### Notes on outward shift of the neighbours and maximum shift of a host atom in point defects in crystals that contain molybdenum

Table of outward shift of the neighbours and maximum shift of a host atom, calculated with MACE-MPA-0+D3(BJ) in MACE 0.3.16, covering 11 point defects in crystals that contain molybdenum.

```
crystal       crystal structure                                                                      defect  mean outward shift of neighbours (Å)  max. shift of a host atom (Å)
W3MoSe8                    Pmm2                                   W vacancy (site 1 of 3), cell of 23 atoms                                  -0.1                          0.275
Mo2TeSe3                 Pmn2_1                           Te-on-Se antisite (site 2 of 3), cell of 24 atoms                                   0.0                          0.105
MoSeS                      P3m1                                  Se vacancy (site 1 of 4), cell of 35 atoms                                   0.0                          0.112
Mo2TeSe2S                  P3m1                                         Se-on-Te antisite, cell of 24 atoms                                   0.0                          0.023
W2Mo2TeSe7                 P3m1                  W-on-Mo antisite (next to 3 Se and 3 Te), cell of 36 atoms                                   0.0                          0.018
Mo2SeS3                   P-3m1                                   S vacancy (site 3 of 3), cell of 35 atoms                                   0.0                          0.166
MoS2                   P6_3/mmc  S-on-Mo antisite, +1% biaxial strain in the (0001) plane, cell of 24 atoms                                   0.0                          0.120
Mo4SeS7                      Cm                            Se-on-S antisite (site 2 of 7), cell of 24 atoms                                   0.0                          0.046
MoSe2                         –                                  Se-on-Mo antisite, sheet, cell of 36 atoms                                   0.1                          0.177
W3MoSe3S5                  P3m1                            Se-on-W antisite (site 2 of 3), cell of 36 atoms                                   0.1                          0.199
Ba2Sr2RuMoO8               Amm2                                   O vacancy (site 2 of 5), cell of 27 atoms                                   0.1                          0.156
```

In this table the maximum shift of a host atom and the outward shift of the neighbours show no clear relation.